## Computed substitution energy, change in volume per atom and distance to the site's neighbours for a set of point defects in crystals that contain silver

The substitution energy, change in volume per atom and distance to the site's neighbours given below for 14 point defects in crystals that contain silver were obtained from r2SCAN calculations performed with the unnamed plane-wave code.

```
crystal,crystal structure,defect,substitution energy (eV),change in volume (%),mean distance to neighbours (Å)
AgPdF6,P-1,"Cl-doped, cell of 48 atoms",1.224,1.98,2.2549
ZnAg2SiS4,Pc,"As-doped, cell of 32 atoms",2.019,0.79,2.4679
Ag6Au7,R-3m,"Cd-doped, cell of 52 atoms",-0.337,0.29,3.2430
Mg2InAgS4,I-42m,"Sb-doped, cell of 40 atoms",5.203,2.06,2.7305
TiZn3AgP4,P-43m,"Te-doped, cell of 36 atoms",-0.934,1.63,2.7776
In4CuAg3Te8,P-4,"As-doped, cell of 32 atoms",0.954,-1.63,2.5383
In3Ag,P6_3/mmc,"Ni-doped, cell of 24 atoms",0.315,-2.60,2.7868
GaAg3,Cu3Au type,"Al-doped, cell of 32 atoms",-0.168,-0.29,2.8682
ZnAg2SiO4,Pc,"Hg-doped, cell of 32 atoms",3.144,2.10,2.2346
AlAgO2,P6_3/mmc,"Co-doped, cell of 32 atoms",4.722,-0.19,1.9267
In2Ag9Sn,P2/m,"Li-doped, cell of 24 atoms",-0.692,-0.51,2.9526
ZnAg2I4,Pmn2_1,"Cd-doped, cell of 28 atoms",-0.040,1.24,2.8127
GaAgSe2,I-42d,"Zn-doped, cell of 40 atoms",0.682,-0.30,2.4424
GaInCuAgSe4,I-4,"Tl-doped, cell of 32 atoms",1.078,0.62,2.7045
```

Crystals with a larger distance to the site's neighbours generally have a lower substitution energy, although the trend is not without exceptions. Sb-doped Mg2InAgS4 and Cl-doped AgPdF6 provide a counterexample. The distance to the site's neighbours of Sb-doped Mg2InAgS4 is larger (2.7305 Å against 2.2549 Å), but the substitution energy of Sb-doped Mg2InAgS4 is higher (5.203 eV against 1.224 eV).

Another such case involves Al-doped GaAg3 and Te-doped TiZn3AgP4. Here Al-doped GaAg3 has the larger distance to the site's neighbours (2.8682 Å versus 2.7776 Å), whereas its substitution energy (-0.168 eV) is higher than that of Te-doped TiZn3AgP4 (-0.934 eV). A similar distance to the site's neighbours does not imply a similar substitution energy: Sb-doped Mg2InAgS4 and Te-doped TiZn3AgP4 have a distance to the site's neighbours of 2.7305 Å and 2.7776 Å respectively, whereas their substitution energies are 5.203 eV and -0.934 eV. Cd-doped Ag6Au7 shows the largest distance to the site's neighbours of all entries, 3.2430 Å. At the other end of the range lies Co-doped AlAgO2, with 1.9267 Å. Defect energies are reported for neutral defects, with atoms exchanged with the pure elements.